# Calculated volume per atom, Young's modulus and Poisson's ratio of crystals of space group Pnnm

For 9 crystals of space group Pnnm, we calculated the volume per atom, Young's modulus and Poisson's ratio with PET-OMat-S, using UPET. The results are collected in the table below.

| crystal | volume per atom (Å³) | Young's modulus (GPa) | Poisson's ratio |
|---|---|---|---|
| Pt2B | 13.31 | 144 | 0.394 |
| MoP2O8 | 13.92 | 97 | 0.323 |
| WP2O8 | 14.10 | 111 | 0.317 |
| RuP2 | 14.72 | 327 | 0.212 |
| OsP2 | 14.95 | 318 | 0.241 |
| Ag2B | 15.71 | 45 | 0.424 |
| CoNiSn2 | 17.34 | 117 | 0.325 |
| PtAs2 | 19.29 | 155 | 0.305 |
| NiPb2 | 24.13 | 49 | 0.336 |

The Poisson's ratio is highest for Ag2B (0.424) and lowest for RuP2 (0.212). Crystals with a higher Young's modulus tend to have a lower Poisson's ratio, though not necessarily without exceptions. One departure concerns Pt2B and MoP2O8. With 144 GPa, Pt2B has a higher Young's modulus than MoP2O8 with 97 GPa, but its Poisson's ratio is higher: 0.394 compared with 0.323. Splitting the table, we find a mean Poisson's ratio of 0.273 for the 4 crystals that contain phosphorus and of 0.357 for all others.